## Table of formation energy, lattice parameter b and effective electron mass for crystals of space group Pm that contain sulfur

All values of formation energy, lattice parameter b and effective electron mass in this table come from rev-vdW-DF2 calculations performed with VASP on 11 crystals of space group Pm that contain sulfur. Calculations of this kind do not show whether all of these crystals can be made, and some of them exist only on paper.

| crystal | formation energy (eV/atom) | b (Å) | electron mass (mₑ) |
|---|---|---|---|
| WMoTe3S | -0.3365 | 3.4395 | 0.601 |
| Ge2Sn2AsS2Cl | -0.3856 | 3.9436 | 0.557 |
| Ge2Sn2TeSeS2 | -0.3284 | 3.9898 | 0.480 |
| Bi4SeS3Cl4 | -0.7819 | 4.0107 | 0.443 |
| Ge2Sn2TeS3 | -0.3562 | 3.9443 | 0.382 |
| Ge4SeS3 | -0.3556 | 3.7368 | 0.264 |
| Ge7SnSe5S3 | -0.3267 | 3.8581 | 0.249 |
| Ge3SnTeSe2S | -0.2767 | 4.0108 | 0.243 |
| Sn4Te2SeS | -0.3856 | 4.3404 | 0.215 |
| Sn8Te2Se5S | -0.4215 | 4.2350 | 0.209 |
| Pb4Te2SeS | -0.4697 | 4.4594 | 0.150 |

Moving to entries with a larger lattice parameter b, one usually finds that the effective electron mass is smaller. Compared with Ge4SeS3, Ge2Sn2TeSeS2 has a larger lattice parameter b (3.9898 Å vs. 3.7368 Å) and still a larger effective electron mass (0.480 mₑ vs. 0.264 mₑ), contrary to the trend. Another exception concerns Bi4SeS3Cl4 and Ge7SnSe5S3: Bi4SeS3Cl4 has the larger lattice parameter b of the two (4.0107 Å versus 3.8581 Å), yet its effective electron mass (0.443 mₑ) is larger than that of Ge7SnSe5S3 (0.249 mₑ). The crystals Bi4SeS3Cl4 and Ge3SnTeSe2S have almost the same lattice parameter b, 4.0107 Å and 4.0108 Å, but clearly different values of effective electron mass, 0.443 mₑ and 0.243 mₑ.